### Results for crystals of space group Cmc2_1: band gaps

Listed below are the band gaps of 13 crystals of space group Cmc2_1. The numbers come from calculations with PBE as the method and VASP 6.6.1 as the code. All calculations start from structures that were relaxed earlier with PBEsol. No calculation enters the mean atomic mass, which follows from the composition given by each formula.

| crystal | mean atomic mass (u) | band gap (eV) |
|---|---|---|
| LaTaO4 | 64 | 3.423 |
| TaAlO4 | 45 | 3.274 |
| YAl2N3 | 31 | 2.287 |
| Ba2YGaS5 | 66 | 1.652 |
| Al3Sb2P | 59 | 1.305 |
| NaLiS3 | 25 | 1.014 |
| AlIn2N3 | 50 | 1.008 |
| Ti2SeN2 | 41 | 0.871 |
| Rb2Se3 | 82 | 0.689 |
| VMo2N3 | 47 | 0.000 |
| CrMo2N3 | 48 | 0.000 |
| RuMo2N3 | 56 | 0.000 |
| NiAs | 67 | 0.000 |

Ba2YGaS5 and NiAs sit almost level in mean atomic mass (66 u and 67 u), while their band gap values, 1.652 eV and 0.000 eV, are well apart. For this set of crystals, knowing the mean atomic mass says little about the band gap. A mean band gap of 0.000 eV is found for the 3 crystals that contain molybdenum, compared with 1.552 eV for all others.